The table below lists the Fermi velocity and density of states near the Fermi level of 8 crystals of space group I4/mmm, as calculated with PBE in FLEUR MaX-R8.1. Prior to these calculations, PBEsol had been used to relax the crystal structures. The column of mean atomic mass followed from the formula alone and was not part of the calculated results.

```
crystal  mean Fermi velocity (×10⁵ m/s)  DOS within 0.2 eV of the Fermi level (states/eV per atom)  mean atomic mass (u)
Ti2Pd                               4.1                                                      0.617                 67.38
TiMo2                               5.0                                                      0.761                 79.92
TaAl2                               5.1                                                      0.640                 78.30
TaPd3                               5.4                                                      0.353                125.05
NbSi2                               6.7                                                      0.315                 49.69
NbAs2                               8.1                                                      0.465                 80.92
AgPb3                              10.0                                                      0.419                182.37
AlAu2                              11.6                                                      0.239                140.31
```

The density of states near the Fermi level and the Fermi velocity generally moved in opposite directions: a higher density of states near the Fermi level mostly went with a lower Fermi velocity. Compared with TaPd3, NbAs2 had a higher density of states near the Fermi level, 0.465 states/eV per atom against 0.353 states/eV per atom, and yet a higher Fermi velocity, 8.1 ×10⁵ m/s against 5.4 ×10⁵ m/s, contrary to the tendency. The highest density of states near the Fermi level in the table was that of TiMo2 (0.761 states/eV per atom), and the lowest was that of AlAu2 (0.239 states/eV per atom).